The table gives calculated transverse speed of sound, elastic constant C44 and basal-plane thermal expansion coefficient at 300 K for 6 crystals that contain oxygen. The calculations were done in Quantum ESPRESSO 7.5 at the PBEsol level.

| crystal | structure | transverse speed of sound (km/s) | C44 (GPa) | basal-plane thermal expansion coefficient at 300 K (×10⁻⁶/K) |
|---|---|---|---|---|
| CuScO2 | R-3m | 3.2 | 19.57 | 6 |
| KScO2 | R-3m | 4.4 | 49.08 | 11 |
| ZrSiO | P4/nmm | 4.6 | 103.16 | 11 |
| SnO2 | rutile | 3.6 | 89.64 | 3 |
| YPO4 | I4_1/amd | 3.8 | 73.50 | 4 |
| ZrCO4 | I4_1/amd | 4.7 | 125.88 | 6 |

The elastic constant C44 ranges from 19.57 GPa for CuScO2 up to 125.88 GPa for ZrCO4. Most of the time, the crystals whose transverse speed of sound is higher are also the ones whose elastic constant C44 is higher. This does not hold for KScO2 and SnO2, though: the transverse speed of sound of KScO2 is higher (4.4 km/s compared with 3.6 km/s), yet its elastic constant C44 is lower than that of SnO2 (49.08 GPa compared with 89.64 GPa).